For this part of the work we calculated the mean nearest-neighbour distance, effective electron mass and minimum direct gap of 12 crystals that contain oxygen, using mBEEF as implemented in VASP 6.6.1, and the results are collected in the table below.

```
crystal    structure  mean nearest-neighbour distance (Å)  electron mass (mₑ)  minimum direct gap (eV)
BaSrPb2O6       Imm2                               2.2601               0.487                    0.389
Lu2MgHfO6         R3                               2.0731               0.524                    5.544
SiO2        P4_12_12                               1.6047               0.560                    6.283
BeO         P4_2/mnm                               1.6154               0.590                    8.470
YAgO2           R-3m                               2.1144               0.639                    3.609
TiO2        I4_1/amd                               1.9326               0.655                    2.926
RuWO4         I4_1md                               1.9237               0.944                    0.770
Sr2NiPtO6      P-3m1                               2.0606               1.423                    1.349
Ba2NiPtO6       P3m1                               2.0894               2.466                    1.356
MgSc2HfO6         R3                               2.0503               2.885                    5.188
TiSiO4         F-43m                               1.6417               3.479                    4.856
La2MgHfO6         R3                               2.1185               4.093                    4.969
```

The minimum direct gap and the effective electron mass do not appear to be connected in any clear way for these crystals. For the rest of the table the mean effective electron mass is 1.249 mₑ, whereas for the 3 crystals that contain magnesium it is 2.501 mₑ. The largest effective electron mass in the table belongs to La2MgHfO6 (4.093 mₑ), and the smallest to BaSrPb2O6 (0.487 mₑ).